### A look at density, maximum atomic spin moment, volume per atom and formation energy in crystals that contain vanadium

For 18 crystals that contain vanadium, the density, maximum atomic spin moment, volume per atom and formation energy listed here come from calculations with rVV10, carried out in the unnamed code.

| crystal | structure | density (g/cm³) | max. spin moment of an atom (μB) | volume per atom (Å³) | formation energy (eV/atom) |
|---|---|---|---|---|---|
| ZrHfV2Se8 | C2/m | 5.92 | 1.3 | 23.46 | -0.916 |
| VNiP2S6 | C2 | 3.13 | 2.1 | 19.33 | -0.479 |
| VMnP2S6 | C2 | 3.00 | 4.0 | 19.97 | -0.570 |
| VMoBr6 | P-31m | 4.65 | 1.7 | 27.97 | -0.995 |
| VMoCl6 | P-31m | 3.16 | 1.4 | 23.59 | -1.250 |
| V2Sn2TeSeS6 | P3m1 | 4.48 | 1.1 | 22.79 | -0.567 |
| VSnS4 | P2/m | 3.95 | 0.9 | 20.87 | -0.652 |
| VSnSe4 | P2/m | 5.56 | 1.0 | 24.16 | -0.414 |
| V3WTe4S4 | P3m1 | 6.18 | 0.8 | 21.86 | -0.503 |
| V2Te2SeS | Cm | 5.67 | 0.8 | 22.83 | -0.515 |
| VPt2S6 | C2/m | 5.86 | 1.1 | 19.94 | -0.560 |
| VCoP2S6 | C2 | 3.13 | 2.0 | 19.31 | -0.477 |
| VCr2Te4Se2 | C2/m | 6.12 | 2.5 | 24.81 | -0.279 |
| VGe2AsS5 | P3m1 | 3.97 | 1.8 | 20.06 | -0.461 |
| TaVCN | Pmm2 | 10.34 | 0.1 | 10.36 | -0.615 |
| ZrVTe2S2 | P-6m2 | 5.56 | 0.6 | 22.98 | -0.688 |
| HfVPd3S10 | Cm | 4.91 | 0.7 | 19.59 | -0.658 |
| V2TeSe2S | P3m1 | 5.37 | 1.2 | 21.61 | -0.615 |

At one end of the range stands VMoBr6, whose volume per atom of 27.97 Å³ is the largest here. At the other end is TaVCN, with 10.36 Å³. No consistent relation between the density and the volume per atom emerges from these values. To get the density, one divides the mean atomic mass by the volume per atom. For masses in u and volumes in Å³, multiplying that ratio by 1.6605 gives g/cm³.